Calculated elastic constant C13 and bulk modulus in crystals that contain indium

Each row holds one of 11 crystals that contain indium. The columns give elastic constant C13 and bulk modulus. The values come from calculations with PET-OMAD-S+D3(BJ) in UPET 0.3.1.

| crystal | structure | C13 (GPa) | bulk modulus (GPa) |
|---|---|---|---|
| In2SbP | P3m1 | 33 | 54 |
| LiInCd2Se4 | I-42m | 40 | 45 |
| AlIn2P3 | P3m1 | 44 | 74 |
| AlGaInP3 | P3m1 | 46 | 79 |
| In5SbAs2P2 | I-4m2 | 50 | 59 |
| Al2GaIn2N5 | R3m | 94 | 169 |
| AlGaInN3 | P3m1 | 95 | 170 |
| Y2Al2In3N7 | R3m | 101 | 192 |
| YSc2InN4 | I-4m2 | 105 | 187 |
| YSc2InN4 | P4mm | 109 | 192 |
| ScAl2InN4 | P-42m | 140 | 171 |

The elastic constant C13 and the bulk modulus tend to rise together in this table. One exception is ScAl2InN4. Its elastic constant C13 of 140 GPa exceeds the 101 GPa of Y2Al2In3N7. Its bulk modulus, 171 GPa, is nevertheless lower than the 192 GPa of Y2Al2In3N7. The mean bulk modulus is 180 GPa for crystals that contain nitrogen. There are 6 of them. The remaining crystals average 62 GPa.